### Calculated band gaps for crystals of two elements

We calculated the band gaps of 10 crystals of two elements with r2SCAN0, using VASP, and the results are collected in the table. For the structures themselves we relied on a previous relaxation with PBEsol. Unlike the other columns, the mean atomic mass needs no calculation beyond the chemical formula.

\begin{tabular}{lrrr}
\hline
crystal & structure & mean atomic mass (u) & band gap (eV) \\
\hline
CeO2 & fluorite & 57.4 & 4.6 \\
CdF2 & fluorite & 50.1 & 6.4 \\
TiO2 & P4\_2/mnm & 26.6 & 4.4 \\
CdS & rock salt & 72.2 & 2.2 \\
CdF2 & P3\_121 & 50.1 & 5.6 \\
SrF2 & fluorite & 41.9 & 10.2 \\
ZrSe2 & P4\_2/nmc & 83.1 & 1.9 \\
ZrS2 & Pca2\_1 & 51.8 & 2.6 \\
SnC & zinc blende & 65.4 & 2.5 \\
SiGe & P3m1 & 50.4 & 1.9 \\
\hline
\end{tabular}

On the whole, crystals with a larger band gap have a lower mean atomic mass, though there are exceptions. The tendency does not always hold. For CdF2 (fluorite) the band gap is 6.4 eV, for TiO2 it is 4.4 eV. The mean atomic mass of CdF2 (fluorite) is 50.1 u, which is higher than the 26.6 u of TiO2. Grouping by whether they contain fluorine, we find a mean band gap of 7.4 eV for the 3 that do and 2.9 eV for those that do not.